Minimum direct gaps calculated for crystals that contain oxygen

For 10 crystals that contain oxygen we have calculated the minimum direct gaps with PBE+D3(BJ), using Quantum ESPRESSO 7.5, and the results are collected in the following table. All crystal structures were first relaxed with a different method, namely PBE, and then used in these calculations. Unlike the other columns, the mean atomic mass is not calculated but follows from the formula alone.

```json
[
  {"crystal": "LiBiO3", "structure": "R-3c", "minimum direct gap (eV)": 0.6, "mean atomic mass (u)": 52.78},
  {"crystal": "SrSnO3", "structure": "Pnma", "minimum direct gap (eV)": 1.8, "mean atomic mass (u)": 50.87},
  {"crystal": "SnSiO4", "structure": "Cc", "minimum direct gap (eV)": 2.9, "mean atomic mass (u)": 35.13},
  {"crystal": "GeO2", "structure": "P3_221", "minimum direct gap (eV)": 3.3, "mean atomic mass (u)": 34.88},
  {"crystal": "GeO2", "structure": "P3_121", "minimum direct gap (eV)": 3.3, "mean atomic mass (u)": 34.88},
  {"crystal": "Li2Al2SiGe3O12", "structure": "P1", "minimum direct gap (eV)": 3.8, "mean atomic mass (u)": 25.29},
  {"crystal": "LaLuAl2O6", "structure": "R32", "minimum direct gap (eV)": 5.0, "mean atomic mass (u)": 46.38},
  {"crystal": "Al2O3", "structure": "R-3", "minimum direct gap (eV)": 5.7, "mean atomic mass (u)": 20.39},
  {"crystal": "Li3PO4", "structure": "Pnma", "minimum direct gap (eV)": 5.9, "mean atomic mass (u)": 14.47},
  {"crystal": "Al2O3", "structure": "R-3c", "minimum direct gap (eV)": 5.9, "mean atomic mass (u)": 20.39}
]
```

- A higher mean atomic mass mostly goes together with a smaller minimum direct gap in this table, although some crystals depart from this.
- Compare LaLuAl2O6 with GeO2 (P3_221). The mean atomic mass is 46.38 u for LaLuAl2O6 and 34.88 u for GeO2 (P3_221), so that of LaLuAl2O6 is higher. Even so, the minimum direct gap of LaLuAl2O6, 5.0 eV, is larger than that of GeO2 (P3_221), 3.3 eV.
- Averaged over the 4 crystals that contain aluminium, the minimum direct gap comes to 5.1 eV, compared with 3.0 eV for the rest.